### Data on mean nearest-neighbour distance, ionisation energy, electron affinity and band gap for single layers that contain sulfur

Calculations with PBE in VASP gave the mean nearest-neighbour distance, ionisation energy, electron affinity and band gap shown here for 10 single layers that contain sulfur.

```
crystal	mean nearest-neighbour distance (Å)	ionisation energy (eV)	electron affinity (eV)	band gap (eV)
Zr2Hf2Te3Se3S2	2.650	5.1	5.0	0.2
Bi2Sb2Se5S	2.851	5.6	5.1	0.6
MnBi2S4	2.686	5.6	4.8	0.9
GeS2	2.259	5.7	4.3	1.4
ZrHf2TiS8	2.507	6.3	5.6	0.7
ZrHfPtS6	2.467	6.3	5.0	1.4
ZrHf2S6	2.554	6.4	5.2	1.3
ZrHfS4	2.555	6.4	5.2	1.2
Zr2HfS6	2.557	6.4	5.2	1.2
Y2Ge2S5	2.693	6.7	5.6	1.1
```

The table shows a tendency for the electron affinity to be larger in crystals whose ionisation energy is higher. Against the trend, GeS2, although its ionisation energy (5.7 eV) is higher than that of Zr2Hf2Te3Se3S2 (5.1 eV), has an electron affinity of 4.3 eV, which is smaller than the 5.0 eV of Zr2Hf2Te3Se3S2.